## Table of ionisation energy, mean nearest-neighbour distance, electron affinity and minimum direct gap for films that contain zirconium

The unnamed code was used with PBEsol to calculate ionisation energy, mean nearest-neighbour distance, electron affinity and minimum direct gap. The calculations cover 9 films that contain zirconium. The table below gives the results.

```
crystal,crystal structure,film,ionisation energy (eV),mean nearest-neighbour distance (Å),electron affinity (eV),minimum direct gap (eV)
ZrTiO4(100),I-4m2,5.8 Å,6.66,1.8916,4.044,2.8
ZrO2(100),–,"10 Å, O at the surface",7.34,2.0274,3.789,3.5
ZrSe2(100),P2_1/c,19.2 Å,5.55,2.6101,5.312,0.2
Zr2Ge4SO11(10-11),–,"12 Å, S at the surface",6.43,1.8976,3.947,2.5
Ba2ZrO4(100),I4/mmm,10.4 Å,3.83,2.2207,1.079,2.9
CaZrS3(010),Pnma,5.5 Å,6.09,2.4529,4.389,1.7
Zr3S2O4(100),–,"8 Å, S at the surface",6.57,2.1225,5.247,1.8
ZrSiO4(001),–,"13 Å, O at the surface",7.45,1.7347,3.318,4.2
Zr5Ti5S2O18(100),–,"10 Å, S at the surface",7.18,1.9565,4.832,2.4
```

The minimum direct gap is largest for ZrSiO4(001) (4.2 eV) and smallest for ZrSe2(100) (0.2 eV). The electron affinity and the minimum direct gap mostly move in opposite directions. Where the electron affinity is larger, the minimum direct gap is usually smaller. The tendency does not hold for every pair. For ZrTiO4(100), the electron affinity is larger than for Zr2Ge4SO11(10-11) (4.044 eV and 3.947 eV), but the minimum direct gap is larger (2.8 eV and 2.5 eV).